The minimum direct gaps shown below were computed for 13 crystals that contain tin using r2SCAN in VASP. The geometries were taken from an earlier relaxation with PBEsol. Unlike the other columns, the mean atomic mass is fixed by the formula and needs no calculation.

```
crystal           minimum direct gap (eV)  mean atomic mass (u)
SnPb4Te5 (R-3m)                      0.76                 158.6
Ba2Sn (Pnma)                         0.19                 131.1
SiSn (R3m)                           0.71                  73.4
SnC (P3m1)                           1.11                  65.4
La2Sn2O7 (Fd-3m)                     3.54                  57.0
Hf2GeSnO8 (P2/m)                     2.64                  56.4
NaSnN (P6_3mc)                       1.81                  51.9
Sc2SnPbO6 (R32)                      1.65                  51.2
K2SnAs2S6 (P-3)                      2.00                  49.0
Sc2Sn2O7 (Fd-3m)                     3.48                  39.9
Ti3SnO8 (P-4)                        4.21                  32.5
Si6SnC7 (R3m)                        2.53                  26.5
Si2SnCO8 (P3m1)                      3.38                  26.2
```

At one end of the range stands Ti3SnO8, with a minimum direct gap of 4.21 eV, and at the other Ba2Sn, with 0.19 eV. A higher mean atomic mass generally goes along with a smaller minimum direct gap in this set.

Not every pair follows this pattern. Although La2Sn2O7 has a higher mean atomic mass than K2SnAs2S6, 57.0 u versus 49.0 u, its minimum direct gap of 3.54 eV is larger than that of K2SnAs2S6, which is 2.00 eV. The 6 crystals that contain oxygen have a mean minimum direct gap of 3.15 eV, compared with 1.30 eV for the rest.